Calculated surface energy, band gap and work function of films that contain magnesium

Using CP2K 2026.2, we computed the surface energy, band gap and work function of 6 films that contain magnesium at the LDA level. The results are listed in the table.

```
crystal         crystal structure    film  surface energy (J/m²)  band gap (eV)  work function (eV)
MgSc(110)               CsCl type   7.6 Å                    1.2            0.0               4.006
MgNi(110)               CsCl type   6.4 Å                    1.5            0.0               4.173
MgZn2CdO4(010)               Amm2   3.9 Å                    2.9            0.0               5.849
YMg(110)                CsCl type  16.1 Å                    1.1            0.0               3.929
Mg3Cd(10-11)             P6_3/mmc  11.0 Å                    0.9            0.0               3.915
MgIn(110)                  P4/mmm  13.9 Å                    0.7            0.0               4.118
```

- The surface energy ranges from 0.7 J/m² for MgIn(110) to 2.9 J/m² for MgZn2CdO4(010).
- The work function and the surface energy are positively correlated: where the work function is larger, the surface energy is usually higher too.
- For MgIn(110) and YMg(110) the trend is reversed: MgIn(110) has the larger work function of the two (4.118 eV against 3.929 eV), while its surface energy is lower (0.7 J/m² against 1.1 J/m²).